Below are the densities of 14 crystals that contain sulfur. None of these numbers are measured. They come from PBE calculations done in VASP 6.6.1. The average atomic mass is just a consequence of the composition, so it is not an output of the calculations.

```
crystal           density (g/cm³)  mean atomic mass (u)
Li3S2 (P4/mmm)              1.141                 16.99
GaS3 (Fm-3m)                4.161                 41.48
Al3S4I (P-62m)              2.302                 42.01
Zn3S5 (P-3m1)               3.940                 44.55
MoS3 (ReO3 type)            3.062                 48.03
SnS3 (P4/mmm)               4.755                 53.72
ZnCd2S3 (P6_3mc)            4.437                 64.40
PtSeS4 (I422)               6.124                 67.05
ZrIn2S2 (Cmmm)              5.703                 77.00
PbTeS4 (Cmmm)               4.755                 77.17
PtS2 (rutile)               7.587                 86.40
Sb2S (Pn-3m)                4.379                 91.86
GaSbTe2S (Pmmm)             4.783                 95.75
GaHgS (P1)                  6.768                100.79
```

The density and the mean atomic mass broadly move together here. A higher density usually means a higher mean atomic mass, though not in every case. PtSeS4 and Sb2S are a case where the trend breaks. Although PtSeS4 has the higher density, at 6.124 g/cm³ versus 4.379 g/cm³, its mean atomic mass is lower, at 67.05 u versus 91.86 u. Sb2S ends up less dense even though its atoms weigh more on average. They are simply spread out more, with a volume per atom of 34.8 Å³ against 18.2 Å³ for PtSeS4. Because density is mean atomic mass over volume per atom, this is enough to put Sb2S below PtSeS4. PtS2 has the highest density, at 7.587 g/cm³, while Li3S2 has the lowest, at 1.141 g/cm³. With densities of 4.755 g/cm³ and 4.783 g/cm³, SnS3 and GaSbTe2S are very close in density. Their mean atomic masses, 53.72 u and 95.75 u, are not.